Listed here are 13 crystals that contain hafnium with their formation energy, mean nearest-neighbour distance and density. The values were calculated with PBE, using the unnamed code.

| crystal | structure | formation energy (eV/atom) | mean nearest-neighbour distance (Å) | density (g/cm³) |
|---|---|---|---|---|
| Hf2FeAgO6 | R3 | -2.2383 | 2.06 | 8.2 |
| HfCoSi2 | Pmmm | -0.3545 | 2.68 | 8.6 |
| Zr2Hf4C5N | C2 | -1.1239 | 2.32 | 10.7 |
| HfTiNb3Ru5 | Pm | -0.4269 | 2.67 | 10.5 |
| HfTi2MoSi4 | Pmmm | -0.3840 | 2.59 | 6.5 |
| Ba4ZrHf2PbO12 | I4/mmm | -2.9010 | 2.27 | 7.6 |
| HfV3O8 | Immm | -2.5576 | 1.95 | 6.0 |
| Zr2HfTa3N6 | Pmm2 | -1.2741 | 2.23 | 12.0 |
| HfTi7Si8 | Pm | -0.7709 | 2.50 | 5.0 |
| BaCaHf2O6 | P4/mmm | -3.2451 | 2.25 | 7.3 |
| ZrHfSiGeO8 | Cm | -2.6805 | 1.88 | 5.7 |
| Ba4Hf2TiNbO12 | I4/mmm | -3.1402 | 2.21 | 7.2 |
| Mg2ZrHfS6 | R3 | -1.4807 | 2.53 | 4.0 |

Of the crystals listed, HfCoSi2 has the largest mean nearest-neighbour distance, at 2.68 Å, and ZrHfSiGeO8 the smallest, at 1.88 Å. A larger mean nearest-neighbour distance generally goes with a higher formation energy in this table, with some exceptions.

One exception is BaCaHf2O6: its mean nearest-neighbour distance of 2.25 Å is larger than the 1.95 Å of HfV3O8, but its formation energy, -3.2451 eV/atom, is lower than that of HfV3O8, -2.5576 eV/atom. Another exception concerns Ba4ZrHf2PbO12 and Hf2FeAgO6. Of the two, Ba4ZrHf2PbO12 has the larger mean nearest-neighbour distance, 2.27 Å as opposed to 2.06 Å, whereas its formation energy is lower: -2.9010 eV/atom for Ba4ZrHf2PbO12 and -2.2383 eV/atom for Hf2FeAgO6. With a mean nearest-neighbour distance of 2.23 Å, Zr2HfTa3N6 nearly matches BaCaHf2O6 (2.25 Å). Its formation energy of -1.2741 eV/atom, however, is clearly different from the -3.2451 eV/atom of BaCaHf2O6. Such calculations leave open whether each of these crystals can be made, and some of them exist only on paper.